Crystals of space group Pm that contain oxygen, band gap and mean nearest-neighbour distance

For 13 crystals of space group Pm that contain oxygen we now have band gap and mean nearest-neighbour distance, calculated at the rVV10 level in the unnamed code. They are all in the table.

| crystal | band gap (eV) | mean nearest-neighbour distance (Å) |
|---|---|---|
| MgGeSn2O4 | 1.02 | 2.0670 |
| Nb2S3O | 0.00 | 2.2925 |
| Ge4TeSeSO | 0.38 | 2.3736 |
| AgCNO | 0.00 | 1.5000 |
| Pb4TeSeSO | 0.88 | 2.6812 |
| MoTeO6 | 0.00 | 1.8464 |
| Sn4TeSeSO | 0.25 | 2.5730 |
| CrMo3O12 | 1.07 | 1.7470 |
| Pt2SeSO2 | 0.32 | 2.2755 |
| Mo3TeO12 | 0.00 | 1.8120 |
| Cr3WO12 | 1.14 | 1.6894 |
| Nb2SO3 | 0.00 | 2.1344 |
| ReMo3O12 | 0.00 | 1.8032 |

Swapping one element for the next one down its group doesn't change the band gap consistently: Ge4TeSeSO 0.38 eV, Sn4TeSeSO 0.25 eV, Pb4TeSeSO 0.88 eV. There is no obvious pattern linking mean nearest-neighbour distance to band gap among these crystals.